## Computed ionisation energy, band gap and surface energy across films with (11-20) faces

For this table we calculated the ionisation energy, band gap and surface energy of 14 films with (11-20) faces, using PBE as implemented in GPAW.

| crystal | crystal structure | film | ionisation energy (eV) | band gap (eV) | surface energy (J/m²) |
|---|---|---|---|---|---|
| LiCl(11-20) | wurtzite | 9.8 Å | 7.56 | 5.87 | 0.20 |
| YAlO3(11-20) | R-3c | 5.3 Å | 6.23 | 3.93 | 1.13 |
| Sr2ClF3(11-20) | R3m | 6.3 Å | 6.13 | 4.73 | 0.45 |
| ZnBeSe2(11-20) | P3m1 | 5.8 Å | 6.00 | 2.41 | 0.30 |
| Cs2PtI3Cl3(11-20) | R3m | 16.1 Å | 6.00 | 1.18 | 0.06 |
| MgZn3Se2S2(11-20) | P3m1 | 10.0 Å | 5.87 | 2.17 | 0.31 |
| CsNaCl2(11-20) | R-3m | 11.1 Å | 5.61 | 4.17 | 0.15 |
| Hg3TeSeS(11-20) | P3m1 | 6.7 Å | 5.33 | 0.77 | 0.13 |
| AlInSbP(11-20) | P3m1 | 6.5 Å | 5.14 | 0.81 | 0.50 |
| ZnSiSb2(11-20) | P3m1 | 4.3 Å | 5.07 | 0.78 | 0.31 |
| TlBiS2(11-20) | R-3m | 8.3 Å | 4.81 | 1.55 | 0.22 |
| Al2CuAgO4(11-20) | P-6m2 | 5.8 Å | 4.77 | 1.12 | 1.09 |
| NaCuCl2(11-20) | P3m1 | 6.1 Å | 4.51 | 1.99 | 0.13 |
| Bi(11-20) | R-3m | 6.9 Å | 4.45 | 0.18 | 0.37 |

As a rule of thumb for this set, the larger the band gap, the higher the ionisation energy, with some exceptions. One exception is NaCuCl2(11-20). Its band gap is larger than that of Hg3TeSeS(11-20) (1.99 eV against 0.77 eV), yet its ionisation energy is lower (4.51 eV against 5.33 eV). Of all entries, Bi(11-20) has the smallest band gap and LiCl(11-20) the largest, at 0.18 eV and 5.87 eV respectively.